Volume per atom, transverse speed of sound and Young's modulus, crystals that contain tellurium

The table lists volume per atom, transverse speed of sound and Young's modulus for 9 crystals that contain tellurium, calculated with PBEsol in VASP. Mean atomic mass is taken from the formula alone.

| crystal | volume per atom (Å³) | mean atomic mass (u) | transverse speed of sound (km/s) | Young's modulus (GPa) |
|---|---|---|---|---|
| InTlTe5 (I-4) | 33.5 | 137 | 1.4 | 33.45 |
| SrCaTe2 (P4/mmm) | 33.8 | 96 | 2.2 | 57.79 |
| Hg3Te2Se (Imm2) | 32.6 | 156 | 1.3 | 38.52 |
| MgHgTe2 (P-4m2) | 34.0 | 120 | 1.5 | 33.98 |
| Hg3Te2S (P3m1) | 31.5 | 148 | 1.3 | 36.79 |
| Zn2CdHgTe4 (P-42m) | 31.0 | 119 | 1.7 | 48.13 |
| SrSnTe2 (P4/mmm) | 33.9 | 115 | 1.9 | 53.81 |
| Sn4Te3Se (Pm-3m) | 29.8 | 117 | 2.1 | 72.27 |
| NaSbTeSe (P2/m) | 28.3 | 88 | 2.0 | 49.79 |

For the 4 crystals that contain mercury, mean transverse speed of sound is 1.4 km/s. For all others it is 1.9 km/s. On the whole, mean atomic mass runs against transverse speed of sound: the higher the transverse speed of sound, the lower the mean atomic mass, with exceptions. Compare SrCaTe2 and NaSbTeSe. SrCaTe2 has a higher transverse speed of sound (2.2 km/s vs 2.0 km/s), but its mean atomic mass is higher: 96 u vs 88 u.